This table covers 11 crystals with the rock-salt structure. For each crystal it gives the lattice parameter a and maximum zone-centre phonon frequency without LO shift. The values come from calculations with rSCAN, run in VASP.

```json
[
  {"crystal": "CsCl", "a (Å)": 7.00, "max. phonon at Γ, no LO shift (cm⁻¹)": 101.43},
  {"crystal": "KCl", "a (Å)": 6.28, "max. phonon at Γ, no LO shift (cm⁻¹)": 148.72},
  {"crystal": "PbS", "a (Å)": 5.95, "max. phonon at Γ, no LO shift (cm⁻¹)": 65.17},
  {"crystal": "YAs", "a (Å)": 5.82, "max. phonon at Γ, no LO shift (cm⁻¹)": 176.81},
  {"crystal": "YSe", "a (Å)": 5.75, "max. phonon at Γ, no LO shift (cm⁻¹)": 206.17},
  {"crystal": "AgCl", "a (Å)": 5.53, "max. phonon at Γ, no LO shift (cm⁻¹)": 116.37},
  {"crystal": "YS", "a (Å)": 5.52, "max. phonon at Γ, no LO shift (cm⁻¹)": 291.21},
  {"crystal": "KF", "a (Å)": 5.30, "max. phonon at Γ, no LO shift (cm⁻¹)": 199.95},
  {"crystal": "InN", "a (Å)": 4.65, "max. phonon at Γ, no LO shift (cm⁻¹)": 276.39},
  {"crystal": "HfN", "a (Å)": 4.51, "max. phonon at Γ, no LO shift (cm⁻¹)": 504.53},
  {"crystal": "ScN", "a (Å)": 4.50, "max. phonon at Γ, no LO shift (cm⁻¹)": 319.11}
]
```

The lattice parameter a ranges from 4.50 Å for ScN to 7.00 Å for CsCl. Crystals with a larger lattice parameter a mostly have a lower maximum zone-centre phonon frequency without LO shift. Compare YAs with AgCl. The lattice parameter a is larger for YAs (5.82 Å against 5.53 Å). The maximum zone-centre phonon frequency without LO shift is higher for YAs (176.81 cm⁻¹ against 116.37 cm⁻¹). This runs against the tendency. Compare HfN with ScN. Their lattice parameter a is close, at 4.51 Å and 4.50 Å. Their maximum zone-centre phonon frequency without LO shift is clearly different, at 504.53 cm⁻¹ and 319.11 cm⁻¹. 3 crystals in the table contain nitrogen. Their mean lattice parameter a is 4.55 Å. The mean for the other crystals is 5.89 Å.